The table below lists degree of spin polarisation near the Fermi level, volume per atom, Fermi velocity and maximum atomic spin moment for 17 crystals of four elements. These are calculated values, obtained with PBEsol using VASP 6.6.1.

```
crystal           degree of spin polarisation (%)  volume per atom (Å³)  mean Fermi velocity (×10⁵ m/s)  max. spin moment of an atom (μB)
TaCoNiIr (Pmmm)                                42                 12.82                             2.8                               0.5
KTiPI (R3m)                                    92                 25.91                             1.1                               0.8
MnCrGeP (P3m1)                                 47                 12.34                             1.9                               1.1
CoPtRhRu (P4mm)                                24                 13.06                             3.6                               1.3
PrScZnAg (P4mm)                                71                 20.77                             1.0                               2.1
HfCrCN (P4/mmm)                                46                 10.36                             3.8                               2.2
ZnCoSeO (P3m1)                                 74                 15.70                             2.1                               2.3
ErYCdAg (F-43m)                                65                 24.04                             1.7                               2.4
FeNiAgPb (P4mm)                                62                 15.75                             2.7                               2.8
MnAlFePt (F-43m)                               86                 12.69                             1.5                               2.9
CrInCuRu (P4mm)                                49                 14.72                             2.2                               3.0
MnCrInCu (P4mm)                                33                 15.00                             3.2                               3.4
MnNiRhGe (F-43m)                               32                 12.69                             3.5                               3.4
MnGaNiRh (Pmmm)                                 3                 12.69                             4.3                               3.5
MnNiAuGe (F-43m)                               11                 14.13                             4.8                               3.6
MnNiPdPt (P2/m)                                14                 13.51                             3.8                               3.7
MnHgTeSe (P3m1)                                30                 29.10                             2.5                               4.3
```

Crystals with a higher degree of spin polarisation near the Fermi level tend to have a lower Fermi velocity, though this is a tendency rather than a strict rule. An example that does not fit is HfCrCN against MnHgTeSe: 46 % against 30 % in degree of spin polarisation near the Fermi level, but 3.8 ×10⁵ m/s against 2.5 ×10⁵ m/s in Fermi velocity, so the Fermi velocity of HfCrCN is higher. The mean degree of spin polarisation near the Fermi level is 20 % for the 3 crystals that contain rhodium and 52 % for all the others. The degree of spin polarisation near the Fermi level is highest for KTiPI, with 92 %, and lowest for MnGaNiRh, with 3 %.